For 11 crystals of space group R3, the table gives elastic constant C33, Young's modulus, mean nearest-neighbour distance and bulk modulus as calculated with MACE-MPA-0 in MACE 0.3.16.

```
crystal	C33 (GPa)	Young's modulus (GPa)	mean nearest-neighbour distance (Å)	bulk modulus (GPa)
Li2TaOsS6	82	44.36	2.326	51.01
ZnSnBi2O6	107	45.32	2.107	79.50
NiPd3Si4	256	75.35	2.427	138.20
Zn2Cd2Ge3SnO12	96	85.44	1.975	84.65
LaRu2SbO6	128	96.54	2.112	134.98
Ni4Sb3S5	165	117.01	2.352	92.29
Ti2ZnCdO6	226	129.70	1.939	157.01
ZnCdSi2O6	91	140.15	1.855	105.07
MnCo3Si3Pb	172	141.18	2.355	113.70
TiAl2BiO6	215	173.92	1.964	148.28
AlGa3O6	335	259.93	1.922	210.71
```

The bulk modulus mostly rises with the elastic constant C33: a higher elastic constant C33 tends to mean a higher bulk modulus. ZnSnBi2O6 and ZnCdSi2O6 run against this: ZnSnBi2O6 has the higher elastic constant C33 (107 GPa against 91 GPa), yet its bulk modulus is lower (79.50 GPa against 105.07 GPa).

Not all of these crystals need be makeable, and calculations of this kind cannot tell. Some exist only on paper.